# Mean nearest-neighbour distance, shear modulus, density and Debye temperature of crystals of space group P-3m1

The workflow computed mean nearest-neighbour distance, shear modulus, density and Debye temperature for 15 crystals of space group P-3m1. It used PET-MAD-S 1.6 as the method and UPET as the program. The results are collected in the following table.

```
crystal    mean nearest-neighbour distance (Å)  shear modulus (GPa)  density (g/cm³)  elastic Debye temperature (K)
KTlBr2                                  3.3184                  7.1            4.528                          125.5
CaLa3Sn2                                3.3148                 20.1            6.102                          191.1
Ca3LaSn2                                3.2662                 25.9            4.496                          253.6
Cd6Te5Se                                3.0014                 25.6            7.051                          210.2
CaCd2Sb2                                2.9463                 21.3            5.839                          206.4
Li2Ag3Au3                               2.7747                 22.2           11.643                          182.3
RbLi2Au3                                2.7677                 13.3            8.211                          148.3
P3Se2S                                  2.6050                 22.5            4.349                          291.4
Li5AgCl6                                2.5837                 19.7            2.790                          338.4
Al2AsP                                  2.5623                 35.6            3.882                          392.5
Y2AlN3                                  2.2936                 86.6            5.458                          569.9
Ti4AlInN2                               2.2897                104.4            5.441                          600.5
ZrNbN2                                  2.2439                103.0            7.675                          540.3
ZrHfVN3                                 2.1853                137.2            9.262                          575.3
Ta3WC2                                  2.1659                128.0           15.462                          402.1
```

For Ti4AlInN2, the Debye temperature is 600.5 K. No other crystal in the table reaches this value. At the other end, KTlBr2 has the lowest Debye temperature, 125.5 K. Crystals with a higher shear modulus mostly have a higher Debye temperature as well. Compare Cd6Te5Se with Li5AgCl6. The shear modulus is 25.6 GPa for Cd6Te5Se and 19.7 GPa for Li5AgCl6, so it is higher for Cd6Te5Se. The Debye temperature is 210.2 K for Cd6Te5Se and 338.4 K for Li5AgCl6, which is lower for Cd6Te5Se. The mean Debye temperature is 571.5 K for the 4 crystals that contain nitrogen and 249.3 K for all others.